### Effective hole mass and band gap of crystals that contain tungsten

For 7 crystals that contain tungsten I have computed the effective hole mass and band gap with LDA, using GPAW 26.7.0 with local orbitals. The results are collected in the table below. Before these calculations, I relaxed the structures with a different method, PBE+D3(BJ). The mean atomic mass in the table is not a result of the calculations. It follows directly from the chemical formula.

| crystal | mean atomic mass (u) | hole mass (mₑ) | band gap (eV) |
|---|---|---|---|
| W3MoSe2S6 (Cm) | 83.1 | 0.677 | 0.76 |
| WMoSe2S2 (P-6m2) | 83.6 | 0.737 | 0.77 |
| WMoTeS3 (P3m1) | 83.9 | 0.887 | 0.42 |
| WSeS (P-3m1) | 98.3 | 0.769 | 0.65 |
| W2TeS3 (Pmn2_1) | 98.6 | 0.810 | 0.64 |
| W2Se3S (Pmn2_1) | 106.1 | 0.784 | 0.80 |
| W4Te3Se5 (P3m1) | 126.1 | 1.069 | 0.55 |

The largest band gap in the table belongs to W2Se3S and the smallest to WMoTeS3. A larger effective hole mass goes, in most cases, with a smaller band gap. A counterexample: W2Se3S (effective hole mass 0.784 mₑ, band gap 0.80 eV) and W3MoSe2S6 (effective hole mass 0.677 mₑ, band gap 0.76 eV). The effective hole mass of W2Se3S is larger, yet its band gap is larger. The mean band gap is 0.54 eV for the 3 crystals that contain tellurium and 0.74 eV for all the others.